What follows is a table of density and mean nearest-neighbour distance for 10 crystals that contain oxygen, computed with PET-OMAD-S+D3(BJ) in UPET 0.3.1. Only the mean atomic mass is not a calculated value here. It is taken from the formula of each crystal.

| crystal | structure | mean atomic mass (u) | density (g/cm³) | mean nearest-neighbour distance (Å) |
|---|---|---|---|---|
| GeSn3O8 | Immm | 46.4 | 6.80 | 1.9590 |
| Sr2HgB2O6 | R-3m | 44.9 | 5.90 | 1.6915 |
| BaSrTi2O6 | I4mm | 41.7 | 5.79 | 2.0866 |
| Mg3Zn2HgO6 | C2 | 41.7 | 5.59 | 1.9819 |
| SiGeO4 | P2_1/c | 27.5 | 5.36 | 1.7819 |
| ScZnGaO4 | R3m | 34.9 | 5.23 | 1.9543 |
| AgNO2 | Imm2 | 38.5 | 5.10 | 1.4822 |
| Mg2ZnO3 | P-3m1 | 27.0 | 4.84 | 2.0919 |
| SiGeN2O | Cm | 28.9 | 3.83 | 1.7076 |
| TiO2 | P3_221 | 26.6 | 2.29 | 1.7999 |

- As a rough guide, the crystals whose mean atomic mass is higher are mostly also the ones whose density is higher.
- An example that does not fit is AgNO2, whose mean atomic mass of 38.5 u is higher than the 27.5 u of SiGeO4, while its density, at 5.10 g/cm³, is lower than the 5.36 g/cm³ of SiGeO4.
- AgNO2 is less dense than SiGeO4 even with its heavier atoms. The whole explanation is volume: AgNO2 has 12.52 Å³ per atom, SiGeO4 has 8.50 Å³. Density being mean atomic mass over volume per atom, the larger volume decides it.
- A similar mean atomic mass does not guarantee a similar density. Mg2ZnO3 and TiO2 sit at 27.0 u and 26.6 u, yet their density values are 4.84 g/cm³ and 2.29 g/cm³.